For 9 crystals that contain indium I give here the minimum direct gaps. The values come from my own calculations with HSE06, run in the unnamed plane-wave code. Before these calculations I relaxed the crystal structures with a different method, PBE. Of the quantities listed, only the mean atomic mass is not a calculated value, because it is given by the formula.

| crystal | mean atomic mass (u) | minimum direct gap (eV) |
|---|---|---|
| AgInTe2 (I-42d) | 119 | 0.8 |
| LiInTeSe (P3m1) | 82 | 1.2 |
| InAgS2 (I-42d) | 72 | 1.4 |
| InN (zinc blende) | 64 | 0.4 |
| Ga3In2N5 (C2) | 51 | 1.6 |
| AlIn2N3 (P3m1) | 50 | 1.1 |
| AlGaIn2O6 (P-6m2) | 42 | 3.5 |
| KInP2S7 (C2) | 40 | 3.0 |
| InB3O6 (C2) | 24 | 5.2 |

No crystal here exceeds the minimum direct gap of InB3O6, which is 5.2 eV, and none falls below that of InN, which is 0.4 eV. On the whole, the minimum direct gap is smaller where the mean atomic mass is higher. The minimum direct gap of LiInTeSe is larger than that of InN (1.2 eV against 0.4 eV), even though LiInTeSe has the higher mean atomic mass (82 u against 64 u). A mean minimum direct gap of 1.0 eV for the 3 crystals that contain nitrogen stands against a mean of 2.5 eV for all others.